## Transverse speed of sound, maximum zone-centre phonon frequency without LO shift and elastic constant C33 of crystals that contain phosphorus

All values in the table are calculated results: the transverse speed of sound, maximum zone-centre phonon frequency without LO shift and elastic constant C33 of 6 crystals that contain phosphorus, obtained with optB88-vdW in SIESTA.

\begin{tabular}{lrrrr}
\hline
crystal & structure & transverse speed of sound (km/s) & max. phonon at Γ, no LO shift (cm⁻¹) & C33 (GPa) \\
\hline
NbP & I4\_1md & 3.99 & 382 & 251.3 \\
InBSbP & R3m & 2.90 & 662 & 165.5 \\
B2PN & P-4m2 & 8.21 & 908 & 478.8 \\
AlBP2 & R3m & 5.32 & 693 & 264.5 \\
La2PN & P4/mmm & 3.10 & 265 & 178.6 \\
GaBAsP & R3m & 3.95 & 695 & 221.7 \\
\hline
\end{tabular}

If we sort the crystals by elastic constant C33, they come out in exactly the same order as when we sort them by transverse speed of sound, with no exceptions. The highest elastic constant C33 we found belongs to B2PN, at 478.8 GPa. The lowest belongs to InBSbP, at 165.5 GPa.